In the following table, 9 crystals with the fluorite structure are compared by their longitudinal speed of sound, elastic constant C44 and lattice parameter a, each value calculated with PET-MAD-S 1.6 in UPET 0.3.1.

| crystal | longitudinal speed of sound (km/s) | C44 (GPa) | a (Å) |
|---|---|---|---|
| BaI2 | 2.571 | 4.0 | 8.30 |
| BaBr2 | 3.013 | 7.8 | 7.72 |
| PtSn2 | 3.197 | 17.3 | 6.48 |
| LiGa2 | 3.321 | 11.8 | 5.87 |
| BaCl2 | 3.695 | 10.4 | 7.34 |
| PbF2 | 3.716 | 24.1 | 5.93 |
| LaH2 | 4.372 | 45.0 | 5.67 |
| BaF2 | 4.488 | 30.2 | 6.19 |
| ZrO2 | 8.234 | 86.5 | 5.08 |

- At one end of the range lies ZrO2, with a longitudinal speed of sound of 8.234 km/s. At the other lies BaI2, with 2.571 km/s.
- On the whole, a higher elastic constant C44 goes with a higher longitudinal speed of sound in this table.
- For PtSn2 and BaCl2 the tendency does not hold. With 17.3 GPa, the elastic constant C44 of PtSn2 is higher than the 10.4 GPa of BaCl2, yet its longitudinal speed of sound, 3.197 km/s, is lower than 3.695 km/s.
- Along the series BaF2 4.488 km/s, BaCl2 3.695 km/s, BaBr2 3.013 km/s, BaI2 2.571 km/s, in which one element moves down its group, the longitudinal speed of sound falls at each step.